## Maximum gap near the Fermi level and substitution energy in point defects in crystals that contain selenium

For 13 point defects in crystals that contain selenium, the maximum gap near the Fermi level and substitution energy given below were obtained from PBE+D3(BJ) calculations performed in SIESTA 5.4.2.

```
crystal      crystal structure                                                              defect  max. gap near the Fermi level (eV)  substitution energy (eV)
Ga4TeSeS2                 P3m1                                          Br-doped, cell of 32 atoms                               0.710                      -0.3
GaInSe2                  P-6m2                                          Al-doped, cell of 32 atoms                               0.533                      -0.2
InSe                       R3m                                           S-doped, cell of 28 atoms                               0.347                      -0.2
Ga4Te3Se                  P3m1                                           S-doped, cell of 32 atoms                               0.305                      -0.2
Se                      P3_221                                          Te-doped, cell of 27 atoms                               0.275                       0.0
Ga4TeSe2S                 P3m1                                           I-doped, cell of 32 atoms                               0.604                       0.0
In4TeSe2S                 P3m1                                          Zn-doped, cell of 32 atoms                               0.221                       0.9
Sb2SeSI2                Pmn2_1                                          Si-doped, cell of 24 atoms                               0.504                       0.9
Bi2Sb2Se3S3                R3m                                          As-doped, cell of 30 atoms                               0.499                       1.4
Ga2TeSe                    R3m  Bi-doped, −1% biaxial strain in the (0001) plane, cell of 28 atoms                               0.413                       1.4
Al2SeS                   P-6m2                                           P-doped, cell of 32 atoms                               0.887                       2.2
GaInTeSe                   R3m   N-doped, +1% biaxial strain in the (0001) plane, cell of 28 atoms                               0.478                       2.3
Ga4Se3S                   P3m1                                           N-doped, cell of 32 atoms                               0.683                       2.4
```

The lowest substitution energy in the table is that of Br-doped Ga4TeSeS2 (-0.3 eV), and the highest substitution energy is that of N-doped Ga4Se3S (2.4 eV). The maximum gap near the Fermi level shows no systematic dependence on the substitution energy among these crystals.